## Density and mean nearest-neighbour distance for crystals that contain tantalum

For this exercise, 8 crystals that contain tantalum were calculated with PBEsol in GPAW, and the table gives their density and mean nearest-neighbour distance. The mean atomic mass is taken from the formula, not computed in the calculations.

```
crystal	mean atomic mass (u)	density (g/cm³)	mean nearest-neighbour distance (Å)
Hf2Ta (P3m1)	179.3	14.77	2.875
TaNb2WP4 (Amm2)	84.3	9.21	2.484
TaW2C3 (Amm2)	97.4	15.24	2.196
TaAg (CsCl type)	144.4	13.90	2.819
TaNbCo6 (P4/mmm)	78.4	11.22	2.539
HfTi2TaO8 (Cmmm)	48.6	7.12	1.994
TaNbSi4 (P2)	64.4	7.43	2.569
Hf3Ta2Si (P6_3/mmc)	154.2	13.13	2.577
```

Looking down the mean nearest-neighbour distance column, the largest value belongs to Hf2Ta (2.875 Å) and the smallest to HfTi2TaO8 (1.994 Å). If we order the crystals by mean nearest-neighbour distance, the mean atomic mass mostly increases along the list as well. Not every pair follows this. Although TaNbSi4 has a larger mean nearest-neighbour distance than TaW2C3 (2.569 Å against 2.196 Å), its mean atomic mass is lower (64.4 u against 97.4 u).